Memo on gap between filled and empty levels, substitution energy and maximum atomic spin moment of point defects in crystals that contain oxygen

For 7 point defects in crystals that contain oxygen I calculated the gap between filled and empty levels, substitution energy and maximum atomic spin moment with PBE in CP2K. The results are in the table that follows.

```
crystal    crystal structure                      defect  gap between filled and empty levels (eV)  substitution energy (eV)  max. spin moment of an atom (μB)
AlGa2InO6                 R3  Zn-doped, cell of 40 atoms                                       0.0                       5.6                             0.112
SiO2                  P3_221  Sb-doped, cell of 27 atoms                                       0.8                       6.6                             0.442
ZrTiPb2O6               Pmm2   N-doped, cell of 30 atoms                                       0.4                       5.0                             0.837
SnSiO4                  Cmmm   N-doped, cell of 24 atoms                                       0.8                       4.2                             0.867
ZrHf3O8                   P1   N-doped, cell of 24 atoms                                       1.2                       5.1                             0.882
Al2O3                   C2/m  Zr-doped, cell of 30 atoms                                       0.4                       2.2                             0.919
Al2GaInO6                 R3   W-doped, cell of 40 atoms                                       0.0                       1.9                             2.846
```

Substitution energy and maximum atomic spin moment broadly move in opposite directions. Most crystals with a higher substitution energy have a smaller maximum atomic spin moment. One exception is Sb-doped SiO2: its substitution energy is higher than that of Zn-doped AlGa2InO6 (6.6 eV against 5.6 eV), yet its maximum atomic spin moment is larger (0.442 μB against 0.112 μB). No crystal in the table exceeds W-doped Al2GaInO6 in maximum atomic spin moment (2.846 μB), and none falls below Zn-doped AlGa2InO6 (0.112 μB). All defects here are neutral. Their energies refer to atoms exchanged with the pure elements.